This table covers 11 crystals that contain calcium. Their mean nearest-neighbour distance and density come from PET-MAD-S 1.6 calculations run in UPET 0.3.1. Unlike the other columns, the mean atomic mass follows directly from the formula. Not all of these crystals are necessarily makeable, and calculations like these cannot tell. Some exist only on paper.

| crystal | structure | mean nearest-neighbour distance (Å) | density (g/cm³) | mean atomic mass (u) |
|---|---|---|---|---|
| CaZn2Sb2 | P-3m1 | 2.7913 | 5.407 | 82.9 |
| Ca2In | Pnma | 3.2811 | 3.372 | 65.0 |
| Ca2YTaF12 | C222 | 2.0887 | 4.609 | 36.1 |
| Ba2CaAs2 | Cmc2_1 | 3.0686 | 4.276 | 92.9 |
| Ca2NCl | R-3m | 2.5660 | 2.832 | 32.4 |
| CaLiGa2 | F-43m | 2.9057 | 4.099 | 46.6 |
| BaCaGa4P4 | P-3m1 | 2.5627 | 4.323 | 58.0 |
| CaLi4B2O6 | Pnnm | 1.6262 | 2.403 | 14.3 |
| Ca4Zr3HfTe12 | P-1 | 2.9424 | 5.706 | 107.2 |
| Ca4NbPS8 | C2/m | 2.5108 | 2.839 | 38.6 |
| CaZnF4 | I4_1/a | 1.9948 | 3.960 | 30.2 |

Ca4Zr3HfTe12 has the highest density, 5.706 g/cm³, while CaLi4B2O6 has the lowest, 2.403 g/cm³. Crystals with a higher density mostly have a higher mean atomic mass as well.

Compare Ca2YTaF12 with Ca2In: the density is 4.609 g/cm³ against 3.372 g/cm³, while the mean atomic mass is 36.1 u against 65.0 u, so Ca2YTaF12 has the lower mean atomic mass despite the higher density. The lower density of Ca2In comes from its larger volume per atom, 32.0 Å³ compared with 13.0 Å³ for Ca2YTaF12. This more than offsets its heavier atoms, because density is mass over volume per atom.